The numbers below are calculated, not measured. They give lattice parameter a, electron mean free path at 300 K, phonon-limited resistivity at 300 K and electron–phonon coupling constant for 7 crystals of space group P2_13, from PBEsol runs in the unnamed plane-wave code.

```
crystal  a (Å)  electron mean free path at 300 K (nm)  resistivity from phonons at 300 K (μΩ cm)  electron–phonon coupling λ
AlNi     4.576                                  12.94                                       20.5                        0.16
VGe      4.815                                   5.73                                       27.2                        0.29
AlPd     4.850                                  15.11                                       14.2                        0.20
AlPt     4.868                                  17.69                                       24.7                        0.16
MoGe     4.943                                   1.66                                       79.2                        0.87
TaGe     5.083                                   8.49                                       19.8                        0.31
NbGe     5.100                                   5.84                                       31.5                        0.39
```

Of all these crystals, NbGe has the largest lattice parameter a and AlNi the smallest. The values are 5.100 Å and 4.576 Å. There is a rough trend. A larger lattice parameter a mostly comes with a larger electron–phonon coupling constant. Compare AlPt with VGe. AlPt has a larger lattice parameter a (4.868 Å against 4.815 Å). Its electron–phonon coupling constant, though, is smaller: 0.16 against 0.29.